**Computed degree of spin polarisation near the Fermi level and maximum atomic spin moment of crystals that contain sulfur**

The degree of spin polarisation near the Fermi level and maximum atomic spin moment in the following table are calculated values. They were obtained with vdW-DF2 in SIESTA for 6 crystals that contain sulfur. The crystal structures were relaxed beforehand with rev-vdW-DF2, a different method from the one used for these calculations.

| crystal | structure | degree of spin polarisation (%) | max. spin moment of an atom (μB) |
|---|---|---|---|
| Fe2SeSO | P-6m2 | 56.15 | 3.130 |
| Mn2SeSO | P-6m2 | 32.05 | 3.742 |
| CrBiS2Br2 | Pmm2 | 99.82 | 3.167 |
| NbCrSe2S2 | P2/m | 16.92 | 2.657 |
| NbFeS4 | P-6m2 | 16.49 | 1.583 |
| ReSnS4 | P3m1 | 69.06 | 0.743 |

For these crystals, knowing the degree of spin polarisation near the Fermi level tells you little about the maximum atomic spin moment.